### Computed values of volume per atom, density and formation energy for crystals that contain germanium

The following table holds calculated volume per atom, density and formation energy for 7 crystals that contain germanium. The calculations used PBEsol and were run in GPAW 26.7.0. Mean atomic masses are given by the formula of each crystal and are not calculated results.

| crystal | mean atomic mass (u) | volume per atom (Å³) | density (g/cm³) | formation energy (eV/atom) |
|---|---|---|---|---|
| GeSnSeS3 (P1) | 61 | 26.27 | 3.86 | -0.319 |
| HgGeH6 (Fm-3m) | 35 | 11.97 | 4.84 | 0.330 |
| Si2Ge3Pb (Cm) | 80 | 24.25 | 5.49 | 0.173 |
| Ge3Pb (P6_3mc) | 106 | 26.93 | 6.55 | 0.202 |
| Ge2Bi2Te5 (Cm) | 133 | 31.17 | 7.11 | -0.098 |
| GePb2Se3 (P3m1) | 121 | 25.85 | 7.75 | -0.418 |
| MnCoRu2Ge2 (P3m1) | 77 | 12.77 | 10.00 | -0.225 |

The largest volume per atom in the table belongs to Ge2Bi2Te5, the smallest volume per atom to HgGeH6. Crystals with a larger volume per atom tend to have a higher mean atomic mass as well, though not without exception. GeSnSeS3 and Si2Ge3Pb go against this tendency: GeSnSeS3 has the larger volume per atom of the two (26.27 Å³ against 24.25 Å³), yet its mean atomic mass, 61 u, is lower than that of Si2Ge3Pb, 80 u.